Values for outward shift of the neighbours and defect formation energy of 11 point defects in crystals that contain hafnium come from PET-OMat-S calculations run in UPET 0.3.1.

| crystal | crystal structure | defect | mean outward shift of neighbours (Å) | defect formation energy (eV) |
|---|---|---|---|---|
| Hf2SiGeO8 | I-4 | Hf vacancy (site 1 of 2), cell of 23 atoms | 0.204 | 16.38 |
| HfSnO4 | Cmmm | Hf vacancy, cell of 23 atoms | 0.155 | 16.99 |
| HfSeS | – | Hf vacancy, sheet, cell of 35 atoms | 0.145 | 7.34 |
| Zr4HfC2N3 | Cm | Zr vacancy (site 3 of 4), cell of 29 atoms | 0.103 | 4.38 |
| HfTi4C2N3 | Cm | N vacancy (site 1 of 3), cell of 29 atoms | 0.081 | 2.84 |
| HfB2 | P6/mmm | B vacancy, cell of 23 atoms | 0.067 | 1.52 |
| HfTaC2 | R-3m | Hf vacancy, cell of 27 atoms | 0.052 | 5.78 |
| HfTaNbC3 | Imm2 | Nb-on-Hf antisite, cell of 30 atoms | -0.009 | 1.09 |
| HfTa2Nb3N6 | Amm2 | N vacancy (next to 3 Nb and 3 Ta), cell of 23 atoms | -0.016 | 2.11 |
| Hf4Co7Ge6 | Im-3m | Hf vacancy, cell of 33 atoms | -0.057 | 2.86 |
| Mg3HfNi8 | R3m | Ni vacancy (site 1 of 4), cell of 35 atoms | -0.071 | 1.70 |

The defect formation energy ranges from 1.09 eV for the Nb-on-Hf antisite in HfTaNbC3 to 16.99 eV for the Hf vacancy in HfSnO4. Where the outward shift of the neighbours is larger, the defect formation energy is mostly higher as well. Compare the B vacancy in HfB2 and the Hf vacancy in Hf4Co7Ge6: the outward shift of the neighbours of the B vacancy in HfB2 is larger (0.067 Å against -0.057 Å), while its defect formation energy is lower (1.52 eV against 2.86 eV). Only neutral defects are considered, and their energies assume atoms are exchanged with the pure elements.